Minimum direct gaps of crystals that contain gallium, as calculated

What you see in the table are the minimum direct gaps of 15 crystals that contain gallium, calculated with PBE0 using VASP. The geometry of each crystal comes from an earlier relaxation with PBEsol. Keep in mind that the mean atomic mass comes from the formula, not from the calculations.

```
crystal	structure	minimum direct gap (eV)	mean atomic mass (u)
Sc2GaInO6	P-6m2	4.9	37.04
AlGa2InO6	P-3m1	4.7	37.72
Y2AlGaN4	P2/m	2.9	41.32
AlGa3In2As6	P3m1	1.5	76.28
ScAl2GaN4	P4mm	2.6	28.08
GaCuW2O8	P2	2.1	52.41
Ga3InSb4	P-43m	1.2	101.38
Ga3InSb4	P-4m2	1.4	101.38
Ga3Sb2P	Imm2	1.7	80.61
YGa2InO6	P-3m1	4.6	43.92
Al2Ga4As5N	P3m1	0.6	60.12
ScGaN2	P-6m2	2.3	35.67
Ga2AsP	R3m	2.6	61.34
AlGaIn2Sb4	R3m	1.0	101.67
Al3Ga2SbAs4	R3m	1.8	64.18
```

As a rough pattern, crystals with a higher mean atomic mass tend to have a smaller minimum direct gap, though not every pair follows it. Ga3Sb2P and Al2Ga4As5N go against the trend. Ga3Sb2P has the higher mean atomic mass of the two (80.61 u versus 60.12 u), but its minimum direct gap of 1.7 eV is larger than the 0.6 eV we get for Al2Ga4As5N. The minimum direct gap spans from 0.6 eV for Al2Ga4As5N up to 4.9 eV for Sc2GaInO6. Averaged over the 4 crystals that contain oxygen, the minimum direct gap is 4.1 eV. Over the remaining crystals it is 1.8 eV.